## Crystals that contain aluminium: calculated mean nearest-neighbour distance, phonon-limited resistivity at 300 K and electron–phonon coupling constant

For 12 crystals that contain aluminium we calculated the mean nearest-neighbour distance, phonon-limited resistivity at 300 K and electron–phonon coupling constant with PBEsol, using the unnamed code. The results are collected in the table below.

| crystal | mean nearest-neighbour distance (Å) | resistivity from phonons at 300 K (μΩ cm) | electron–phonon coupling λ |
|---|---|---|---|
| AlCo2Si2 (P-3m1) | 2.2714 | 8 | 0.160 |
| Al3CoNi2 (P-3m1) | 2.4512 | 9 | 0.293 |
| Al4Ni3Cu (Cmmm) | 2.4866 | 6 | 0.263 |
| AlNiAg (I4mm) | 2.5054 | 8 | 0.272 |
| NbAl2W5 (P-4m2) | 2.5584 | 24 | 0.260 |
| Al2Pt (CdI2 type) | 2.6006 | 8 | 0.328 |
| HfAlNi2 (Heusler) | 2.6079 | 35 | 0.663 |
| Ta2Al5Rh (P4/mmm) | 2.7171 | 70 | 0.841 |
| AlAg (P3m1) | 2.7197 | 9 | 0.418 |
| Al7Cu (Cmmm) | 2.7495 | 6 | 0.449 |
| Al3Ag (Pmmm) | 2.8116 | 6 | 0.462 |
| Al5Ag (Pmmm) | 2.8344 | 6 | 0.466 |

The largest electron–phonon coupling constant in the table belongs to Ta2Al5Rh, and the smallest electron–phonon coupling constant belongs to AlCo2Si2. In most rows, a larger mean nearest-neighbour distance is paired with a larger electron–phonon coupling constant. Treat this as a tendency, not a rule. When NbAl2W5 and Al3CoNi2 are compared, the tendency is reversed: NbAl2W5 has the larger mean nearest-neighbour distance, 2.5584 Å against 2.4512 Å, yet its electron–phonon coupling constant is smaller, 0.260 against 0.293. Compare Al2Pt (mean nearest-neighbour distance 2.6006 Å) with HfAlNi2 (mean nearest-neighbour distance 2.6079 Å). The mean nearest-neighbour distance is nearly the same, yet the electron–phonon coupling constant is 0.328 in one case and 0.663 in the other.